Listed here are 6 crystals that contain phosphorus with their shear modulus, elastic constant C33, formation energy and bulk modulus. The values were calculated with BLYP, using SIESTA.

<table>
<tr><th>crystal</th><th>shear modulus (GPa)</th><th>C33 (GPa)</th><th>formation energy (eV/atom)</th><th>bulk modulus (GPa)</th></tr>
<tr><td>Sc2PBr3 (P4/mmm)</td><td>29</td><td>145.38</td><td>−1.5168</td><td>50.95</td></tr>
<tr><td>CaZrP2 (R-3m)</td><td>51</td><td>130.73</td><td>−1.3937</td><td>74.66</td></tr>
<tr><td>Sc2PI3 (P4/mmm)</td><td>25</td><td>112.52</td><td>−1.0730</td><td>42.25</td></tr>
<tr><td>Al4AsP3 (R3m)</td><td>47</td><td>149.19</td><td>−0.8566</td><td>70.04</td></tr>
<tr><td>AlB2PN2 (P3m1)</td><td>102</td><td>486.05</td><td>−0.7779</td><td>179.51</td></tr>
<tr><td>Li4CdP2 (R-3m)</td><td>18</td><td>87.07</td><td>−0.6698</td><td>30.34</td></tr>
</table>

There is a general tendency for the elastic constant C33 to be higher in crystals with a higher bulk modulus. One exception is CaZrP2: its bulk modulus of 74.66 GPa is higher than the 50.95 GPa of Sc2PBr3, but its elastic constant C33, 130.73 GPa, is lower than that of Sc2PBr3, 145.38 GPa. In this table the highest elastic constant C33 belongs to AlB2PN2 (486.05 GPa) and the lowest to Li4CdP2 (87.07 GPa).